# Crystals of space group P4/mmm that contain oxygen: calculated maximum zone-centre phonon frequency without LO shift and elastic constant C12

We calculated the maximum zone-centre phonon frequency without LO shift and elastic constant C12 of 9 crystals of space group P4/mmm that contain oxygen with SevenNet-l3i5+D3(BJ), using SevenNet, and collect the results in the table below.

| crystal | max. phonon at Γ, no LO shift (cm⁻¹) | C12 (GPa) |
|---|---|---|
| La2ScAlO6 | 752.95 | 115.29 |
| Sr2NbAlO6 | 758.66 | 105.91 |
| Ba2TaAlO6 | 686.63 | 101.99 |
| Ca2TiSiO6 | 860.13 | 101.40 |
| BaCaHf2O6 | 800.78 | 83.41 |
| RbNaTa2O6 | 843.90 | 80.24 |
| Sr2ScTaO6 | 790.80 | 79.93 |
| NaLaSn2O6 | 756.19 | 76.06 |
| NaYSn2O6 | 752.82 | 73.96 |

With a maximum zone-centre phonon frequency without LO shift of 860.13 cm⁻¹, Ca2TiSiO6 stands at the upper end of the range, while Ba2TaAlO6, at 686.63 cm⁻¹, marks the lower end. We find no evident connection between the maximum zone-centre phonon frequency without LO shift and the elastic constant C12 for this set of crystals. The mean maximum zone-centre phonon frequency without LO shift is 732.75 cm⁻¹ among the 3 crystals that contain aluminium and 800.77 cm⁻¹ among the remaining ones.